## Calculated band gaps: crystals of space group Pmm2 that contain oxygen

The table below collects the band gaps for 7 crystals of space group Pmm2 that contain oxygen, computed with PBEsol in Quantum ESPRESSO. These calculations start from structures relaxed earlier with another method, namely r2SCAN. The mean atomic mass column isn't a calculated result, since it simply follows from the formula.

| crystal | mean atomic mass (u) | band gap (eV) |
|---|---|---|
| SiGe3O8 | 31.2 | 2.4 |
| TaAlPb2O6 | 71.8 | 1.5 |
| ZrSnPb2O6 | 72.0 | 2.7 |
| ScTaPb2O6 | 73.6 | 2.4 |
| YTaPb2O6 | 78.0 | 2.0 |
| HfSnPb2O6 | 80.8 | 2.7 |
| TaPb2BiO6 | 90.0 | 1.4 |

Here the band gap doesn't say much about the mean atomic mass, and the two don't line up in any clear way. Averaging the band gap over the 4 crystals that contain tantalum gives 1.8 eV. Over the others it gives 2.6 eV.